Below are calculated values for 14 crystals with the zinc-blende structure. The table gives the mean nearest-neighbour distance and Poisson's ratio, computed with WC in GPAW.

```
crystal,mean nearest-neighbour distance (Å),Poisson's ratio
BP,1.9590,0.14
TiC,2.0303,0.41
TaC,2.0776,0.34
ScN,2.0953,0.37
AlP,2.3700,0.28
SiGe,2.4057,0.22
MgS,2.4478,0.36
InP,2.5438,0.29
MgSe,2.5711,0.36
SiSn,2.5958,0.24
ZnTe,2.6231,0.29
InAs,2.6332,0.30
MgTe,2.7882,0.36
HgTe,2.8224,0.35
```

At the top of the range in Poisson's ratio is TiC, with 0.41. At the bottom is BP, with 0.14. No clear link between the Poisson's ratio and the mean nearest-neighbour distance appears in these results.